### The density of states near the Fermi level and work function of films with (101) faces from calculation

For 14 films with (101) faces, the density of states near the Fermi level and work function given below were calculated with LDA in GPAW 26.7.0. Geometries come from a separate, earlier relaxation with PBEsol.

```
crystal         crystal structure                     film  DOS within 0.2 eV of the Fermi level (states/eV per atom)  work function (eV)
AgO(101)                        –    8 Å, O at the surface                                                        0.6                5.85
Ag3SeO2(101)                    –   8 Å, Se at the surface                                                        0.4                5.39
Pt2Si(101)                 I4/mmm                    9.8 Å                                                        0.3                5.25
WGe2(101)                       –  12 Å, Ge at the surface                                                        0.4                5.02
BaCu2BiAs(101)                  –   8 Å, Bi at the surface                                                        0.5                4.70
Al2Cu(101)                 I4/mcm                   11.3 Å                                                        0.4                4.69
SrNi2Ge2(101)              I4/mmm                   11.5 Å                                                        0.7                4.59
BaCu2As2(101)                   –   8 Å, As at the surface                                                        0.5                4.59
BaCu2AsP(101)                   –    8 Å, P at the surface                                                        0.4                4.54
TiH2(101)                  I4/mmm                   12.6 Å                                                        0.5                4.48
BaRu2As2(101)                   –   8 Å, As at the surface                                                        0.9                4.46
BaRu2BiAs(101)                  –   8 Å, Bi at the surface                                                        1.0                4.39
RbFe2As2(101)              I4/mmm                   10.7 Å                                                        0.9                4.20
LuScSb(101)                     –   7 Å, Lu at the surface                                                        1.7                3.37
```

The work function broadly decreases as the density of states near the Fermi level increases across the table. One departure from this trend concerns AgO(101) and BaCu2AsP(101). Although the density of states near the Fermi level of AgO(101) is higher (0.6 states/eV per atom versus 0.4 states/eV per atom), its work function is larger (5.85 eV versus 4.54 eV). AgO(101) has the largest work function in the table, at 5.85 eV, and LuScSb(101) the smallest, at 3.37 eV.